# Crystals of space group I-4: formation energy and volume per atom

We calculated the formation energy and volume per atom of 9 crystals of space group I-4 with SevenNet-l3i5. The calculations used SevenNet. The table gives the results.

```
crystal	formation energy (eV/atom)	volume per atom (Å³)
LaScAlInO6	-2.78	11.8
Sc2CdS4	-1.34	28.1
Al2GaInN4	-0.80	12.1
ZnIn2Te4	-0.40	35.0
AlTlCdTe4	-0.35	35.7
AlAu2BSe4	-0.19	22.4
MgCdPb2As4	-0.07	30.5
MgCdPb2P4	0.00	28.0
MgCdPb2N4	0.37	16.6
```

Here, knowing the volume per atom says little about the formation energy. The largest volume per atom in the table belongs to AlTlCdTe4 (35.7 Å³). The smallest volume per atom belongs to LaScAlInO6 (11.8 Å³). In the series MgCdPb2N4 16.6 Å³, MgCdPb2P4 28.0 Å³, MgCdPb2As4 30.5 Å³, one element moves down its group. The volume per atom rises at each step.